The values of band gaps shown here for 9 crystals of 5 elements come from HSE06@PBE calculations carried out in GPAW. The crystal structures were relaxed beforehand with r2SCAN. The mean atomic mass depends only on the formula, so it is not an outcome of the calculations.

| crystal | mean atomic mass (u) | band gap (eV) |
|---|---|---|
| BaLiLaTeO6 (F-43m) | 50.68 | 5.7 |
| BaSrNbAlO6 (I4/mmm) | 44.08 | 2.5 |
| KCdHCO3 (P-6m2) | 30.36 | 2.8 |
| MgZnCdTeSe2 (Cmc2_1) | 81.27 | 1.9 |
| Al3GaIn2Sb2As4 (Cm) | 76.96 | 1.2 |
| La2B4BrClO8 (P1) | 35.28 | 6.6 |
| Al2GaInSb2P2 (Cm) | 68.00 | 0.6 |
| ZrSiGeSnO8 (Pmmm) | 36.55 | 3.2 |
| KCaCO3F (P-6m2) | 22.60 | 6.2 |

Of all the entries, La2B4BrClO8 comes out with the largest band gap (6.6 eV) and Al2GaInSb2P2 with the smallest band gap (0.6 eV). Crystals with a higher mean atomic mass mostly show a smaller band gap, with some exceptions. Comparing BaLiLaTeO6 and KCdHCO3 shows an exception. The mean atomic mass is higher for BaLiLaTeO6 (50.68 u) than for KCdHCO3 (30.36 u). The band gap, however, is larger for BaLiLaTeO6 (5.7 eV) than for KCdHCO3 (2.8 eV). Taking only the 6 crystals that contain oxygen, the mean band gap is 4.5 eV. For the others it is 1.2 eV.